### Density and volume per atom of crystals that contain tin

For 17 crystals that contain tin, density and volume per atom were calculated with PBE using VASP and are tabulated below.

```
crystal	density (g/cm³)	volume per atom (Å³)
Sn2As2Se (P6/mmm)	5.737	27.0
Ge7Sn (P6_3mc)	5.124	25.4
GeSn2Se3 (I4/mmm)	5.034	30.1
MoSn (P6/mmm)	8.399	21.2
Sn2PbO3 (Pmmn)	6.924	19.7
Al4Sn3 (Pm-3m)	4.088	26.9
Sn3Cl (Cu3Au type)	5.937	27.4
SnBi4Te (P4/nmm)	8.598	34.8
Ga2SnO2 (R-3m)	5.206	18.5
Sn3Sb2 (P-3m1)	6.326	31.5
Ge2Sn (P6_3mc)	6.207	23.5
MgSn2N2 (I4/mmm)	3.440	28.0
GeSn (I4/mmm)	6.548	24.3
Si4Sn (P-3m1)	3.841	20.0
SnH2 (P6/mmm)	6.263	10.7
Zr3SnO8 (P1)	5.932	12.1
GeSn2O2 (I4/mmm)	6.555	17.3
```

These entries show no clear dependence of the volume per atom on the density. The relation used is density = mean atomic mass / volume per atom. In u and Å³, a factor of 1.6605 converts the result to g/cm³. The 4 crystals that contain oxygen have a mean volume per atom of 16.9 Å³, the others one of 25.4 Å³.